Calculated mean nearest-neighbour distance and density of crystals of three elements

Calculations were carried out with VASP at the PBEsol level for 10 crystals of three elements. The mean nearest-neighbour distance and density obtained are listed below. The column for the mean atomic mass is given by the formula and does not depend on the calculations.

```json
[
  {"crystal": "TiCrN", "structure": "P3m1", "mean nearest-neighbour distance (Å)": 1.975, "mean atomic mass (u)": 38.0, "density (g/cm³)": 5.949},
  {"crystal": "Rb2PdF6", "structure": "Fm-3m", "mean nearest-neighbour distance (Å)": 2.164, "mean atomic mass (u)": 43.5, "density (g/cm³)": 4.185},
  {"crystal": "LuNi4P2", "structure": "P4_2/mnm", "mean nearest-neighbour distance (Å)": 2.332, "mean atomic mass (u)": 67.4, "density (g/cm³)": 9.154},
  {"crystal": "CrRuAs2", "structure": "Pmc2_1", "mean nearest-neighbour distance (Å)": 2.429, "mean atomic mass (u)": 75.7, "density (g/cm³)": 8.496},
  {"crystal": "NaLiS2", "structure": "P3m1", "mean nearest-neighbour distance (Å)": 2.433, "mean atomic mass (u)": 23.5, "density (g/cm³)": 2.049},
  {"crystal": "ZnCd5S6", "structure": "P3m1", "mean nearest-neighbour distance (Å)": 2.473, "mean atomic mass (u)": 68.3, "density (g/cm³)": 4.754},
  {"crystal": "SiGe4Sn3", "structure": "P3m1", "mean nearest-neighbour distance (Å)": 2.535, "mean atomic mass (u)": 84.3, "density (g/cm³)": 5.266},
  {"crystal": "ZrHf3Si8", "structure": "C222", "mean nearest-neighbour distance (Å)": 2.626, "mean atomic mass (u)": 70.9, "density (g/cm³)": 7.427},
  {"crystal": "GeSnSe2", "structure": "Cm", "mean nearest-neighbour distance (Å)": 2.757, "mean atomic mass (u)": 87.3, "density (g/cm³)": 6.053},
  {"crystal": "KZnSb", "structure": "P4/nmm", "mean nearest-neighbour distance (Å)": 2.993, "mean atomic mass (u)": 75.4, "density (g/cm³)": 4.459}
]
```

The mean nearest-neighbour distance ranges from 1.975 Å for TiCrN to 2.993 Å for KZnSb. A tendency is observed for the mean nearest-neighbour distance to be larger where the mean atomic mass is higher. Rb2PdF6 goes against this: its mean atomic mass is higher than that of NaLiS2 (43.5 u against 23.5 u), yet its mean nearest-neighbour distance is smaller (2.164 Å against 2.433 Å). A pair with closely matching mean atomic masses is formed by CrRuAs2 (75.7 u) and KZnSb (75.4 u). Their mean nearest-neighbour distances are nevertheless clearly apart, at 2.429 Å and 2.993 Å.